**Crystals of space group P6_222 that contain tin: lattice parameter c and mean nearest-neighbour distance**

Calculations with PET-OMat-S in UPET 0.3.1 give the lattice parameter c and mean nearest-neighbour distance of the 6 crystals of space group P6_222 that contain tin shown in the table. The mean atomic mass is not a result of the calculations. It follows directly from the chemical formula.

<table>
<tr><th>crystal</th><th>c (Å)</th><th>mean nearest-neighbour distance (Å)</th><th>mean atomic mass (u)</th></tr>
<tr><td>MoSn2</td><td>7.5138</td><td>2.92</td><td>111</td></tr>
<tr><td>HfSn2</td><td>7.6158</td><td>3.00</td><td>139</td></tr>
<tr><td>CrSn2</td><td>7.3532</td><td>2.88</td><td>96</td></tr>
<tr><td>SnO2</td><td>6.6110</td><td>1.95</td><td>50</td></tr>
<tr><td>WSn2</td><td>7.5596</td><td>2.93</td><td>140</td></tr>
<tr><td>Al2Sn</td><td>7.8760</td><td>3.00</td><td>58</td></tr>
</table>

Reading down the lattice parameter c column, the largest value is that of Al2Sn, 7.8760 Å, and the smallest value is that of SnO2, 6.6110 Å. A larger lattice parameter c mostly goes with a larger mean nearest-neighbour distance in this table. The series CrSn2 7.3532 Å, MoSn2 7.5138 Å, WSn2 7.5596 Å varies only one element down a group of the periodic table. The lattice parameter c rises at every step.